Computed effective electron mass and minimum direct gap for crystals of space group Pmm2

I computed the effective electron mass and minimum direct gap of 13 crystals of space group Pmm2 at the LAK level with VASP, and the table below summarizes the values. I took the geometries from a prior relaxation with r2SCAN. The mean atomic mass follows from the formula alone and is not a result of the calculations. Some of the crystals considered here exist only on paper, and these calculations do not establish whether they can be made.

```
crystal     mean atomic mass (u)  electron mass (mₑ)  minimum direct gap (eV)
ZnCdHg2Te4                 136.2               0.040                    0.440
Cd8Te7Se                   117.0               0.104                    1.216
Zn8Te7Se                    93.5               0.147                    1.787
Sr2HfPbO6                   65.7               0.256                    1.900
K2NbSbO6                    38.9               0.271                    2.469
Mg8Te7Se                    72.9               0.253                    3.059
Rb2TaNbO6                   54.1               0.592                    3.075
Ba3HfTi2O9                  55.3               0.960                    3.108
Li2TaNbO6                   38.4               0.614                    3.228
Sr2HfTiO6                   49.8               1.407                    3.252
Ba2ZrTiO6                   51.0               2.036                    3.297
BaSrZr2O6                   50.3               0.539                    4.256
Sr2ZrHfO6                   54.1               0.551                    4.604
```

The minimum direct gap ranges from 0.440 eV for ZnCdHg2Te4 to 4.604 eV for Sr2ZrHfO6. The effective electron mass and the minimum direct gap mostly rise together in this table: a larger effective electron mass usually goes with a larger minimum direct gap. For Ba3HfTi2O9 and BaSrZr2O6, the trend is reversed: Ba3HfTi2O9 has the larger effective electron mass of the two (0.960 mₑ and 0.539 mₑ), but the minimum direct gap of Ba3HfTi2O9 (3.108 eV) is smaller than that of BaSrZr2O6 (4.256 eV). Likewise, Sr2HfTiO6 does not follow the trend when compared with Sr2ZrHfO6. With an effective electron mass of 1.407 mₑ, Sr2HfTiO6 exceeds the 0.551 mₑ of Sr2ZrHfO6, while its minimum direct gap (3.252 eV) is smaller than the 4.604 eV found for Sr2ZrHfO6.